The table lists 16 films that contain selenium. For each, the electron affinity and band gap come from LDA calculations run in SIESTA. The structures used here were relaxed beforehand with PBEsol.

```
crystal             crystal structure    film  electron affinity (eV)  band gap (eV)
Zn3SeS2(11-20)                    R3m   3.9 Å                    2.84           3.41
Zn4TeSe2S(11-20)                 P3m1   4.0 Å                    3.01           3.21
Mg2SeS(010)                      Pmmn  10.6 Å                    3.26           1.90
InTlSe2(101)                   I4/mcm   5.2 Å                    3.37           1.41
SnPbSeS(11-20)                    R3m   4.2 Å                    3.51           1.27
MgSe(10-10)                  wurtzite   7.3 Å                    3.77           2.77
Pb5SeS4(010)                     Immm   8.9 Å                    3.85           0.80
Zn4HgTe2Se3(11-20)                R3m   6.2 Å                    3.90           1.72
ZnCdSeS(11-20)                   P3m1   8.0 Å                    4.00           2.01
Sn5Se4S(11-20)                   R-3m   8.4 Å                    4.04           0.69
Hg3Te2Se(11-20)                  P3m1   6.8 Å                    4.09           1.08
GeSnSeS(11-20)                    R3m   8.0 Å                    4.11           0.77
Zn2Cd3Se2S3(11-20)                R3m   8.1 Å                    4.28           1.87
NaLiSb2Se4(010)                    Cm   5.7 Å                    4.55           0.55
TlCuSe2(110)                    I-42d   8.3 Å                    4.86           0.25
TeSe5(100)                         C2  10.5 Å                    5.15           0.71
```

As a tendency, a larger band gap goes with a smaller electron affinity. Compare Zn2Cd3Se2S3(11-20) with Pb5SeS4(010): band gap 1.87 eV against 0.80 eV, electron affinity 4.28 eV against 3.85 eV. The band gap of Zn2Cd3Se2S3(11-20) is larger, and still its electron affinity is larger. Of the crystals in the table, TeSe5(100) has the largest electron affinity, 5.15 eV, and Zn3SeS2(11-20) the smallest electron affinity, 2.84 eV. Of the crystals, 9 contain sulfur. Their mean electron affinity is 3.66 eV, that of the others 4.24 eV. Close in band gap (1.90 eV for Mg2SeS(010), 1.87 eV for Zn2Cd3Se2S3(11-20)), the two differ clearly in electron affinity: 3.26 eV and 4.28 eV.